# Point defects in crystals that contain sulfur: outward shift of the neighbours and maximum shift of a host atom

Consider 11 point defects in crystals that contain sulfur. For each of them, outward shift of the neighbours and maximum shift of a host atom were calculated with MACE-MPA-0, using MACE, and the results are collected in the table.

| crystal | crystal structure | defect | mean outward shift of neighbours (Å) | max. shift of a host atom (Å) |
|---|---|---|---|---|
| ZrHfTeS3 | – | Te-on-S antisite (site 2 of 3), sheet, cell of 36 atoms | 0.065 | 0.10 |
| Bi2Sb2Te5S | – | Te vacancy (site 3 of 5), sheet, cell of 19 atoms | -0.022 | 0.43 |
| PdS2 | – | S vacancy, sheet, cell of 23 atoms | -0.166 | 0.46 |
| Zn3Hg2S5 | R3m | Hg-on-S antisite (site 2 of 5), cell of 30 atoms | 0.452 | 0.50 |
| BaS | rock salt | S vacancy, cell of 31 atoms | 0.118 | 0.12 |
| CdS | I4/mmm | Cd vacancy, +3% biaxial strain in the (001) plane, cell of 31 atoms | 0.160 | 0.17 |
| NbW2S6 | – | S-on-W antisite (site 1 of 2), sheet, cell of 27 atoms | 0.033 | 0.08 |
| TeSO6 | R-3 | S-on-Te antisite, cell of 32 atoms | -0.143 | 0.75 |
| Zr2CS | P6_3/mmc | Zr vacancy, cell of 31 atoms | 0.091 | 0.09 |
| MoS2 | – | Mo-on-S antisite, sheet, cell of 36 atoms | 0.020 | 0.08 |
| MgSO4 | Cmcm | Mg-on-S antisite, cell of 36 atoms | 0.289 | 0.53 |

For this set, knowing maximum shift of a host atom tells us little about outward shift of the neighbours.